### Computed mean nearest-neighbour distance, Debye temperature and maximum zone-centre phonon frequency without LO shift for a set of crystals that contain boron

We begin with a table of 11 crystals that contain boron and their mean nearest-neighbour distance, Debye temperature and maximum zone-centre phonon frequency without LO shift. The values come from calculations with PET-OMat-S, carried out in UPET. The mean atomic mass in the table is not a result of the calculations. It follows directly from the formula.

```
crystal   structure  mean nearest-neighbour distance (Å)  elastic Debye temperature (K)  max. phonon at Γ, no LO shift (cm⁻¹)  mean atomic mass (u)
Ga4B3Sb7        R3m                                2.446                            279                                 553.3                 83.12
Rh2B           Pnnm                                2.100                            369                                 599.0                 72.21
TaB2           R-3m                                1.959                            639                                 873.2                 67.52
Ga2BAsP2      I-4m2                                2.241                            444                                 622.0                 47.85
Al2BAs2P       P3m1                                2.253                            468                                 626.0                 40.93
GaInBN3        Imm2                                1.850                            517                                 879.8                 39.56
YSc4B2N7         Cm                                1.874                            595                                1400.9                 27.74
GaB4P5           Cm                                2.010                            787                                 744.8                 26.78
FeMoB8         C2/m                                1.818                           1042                                 896.4                 23.83
ScGaB2O6        R-3                                1.527                            745                                1193.3                 23.23
B3P2N          Imm2                                1.726                           1176                                 963.2                 18.06
```

The Debye temperature and the mean atomic mass tend to move in opposite directions: where the Debye temperature is higher, the mean atomic mass is mostly lower. TaB2 and Al2BAs2P are one example that goes against this tendency. TaB2 has the higher Debye temperature (639 K against 468 K), but its mean atomic mass is higher: 67.52 u against 40.93 u.